## Substitution energy and distance to the site's neighbours of point defects in crystals that contain platinum

This table brings together 8 point defects in crystals that contain platinum and reports their substitution energy and distance to the site's neighbours, which we compute with r2SCAN in the unnamed code.

| crystal | crystal structure | defect | substitution energy (eV) | mean distance to neighbours (Å) |
|---|---|---|---|---|
| Rb2PtCl6 | Fm-3m | K-doped, cell of 36 atoms | 0.2 | 3.500 |
| ThLaPt4Si4 | Cmmm | As-doped, cell of 30 atoms | -0.4 | 2.871 |
| Pt3Rh | P4/mmm | Pd-doped, +2.4% biaxial strain in the (001) plane, cell of 32 atoms | 0.0 | 2.773 |
| Pt | fcc | Mg-doped, cell of 27 atoms | -2.7 | 2.756 |
| CuPt | R-3m | Ag-doped, cell of 32 atoms | 0.8 | 2.703 |
| Ti3PtSi4 | Pm | Ta-doped, cell of 32 atoms | 0.7 | 2.654 |
| BaPtSi3 | I4mm | Pd-doped, cell of 25 atoms | 0.7 | 2.523 |
| CoPtO2 | R-3m | P-doped, cell of 28 atoms | 3.7 | 2.061 |

As a rule, the crystals with the higher substitution energy show the smaller distance to the site's neighbours. Compare K-doped Rb2PtCl6 with Mg-doped Pt: the substitution energy of K-doped Rb2PtCl6, 0.2 eV, exceeds that of Mg-doped Pt, -2.7 eV, yet the distance to the site's neighbours of K-doped Rb2PtCl6, 3.500 Å, is larger than the 2.756 Å of Mg-doped Pt. At the top of the range in substitution energy stands P-doped CoPtO2 with 3.7 eV. At the bottom stands Mg-doped Pt with -2.7 eV.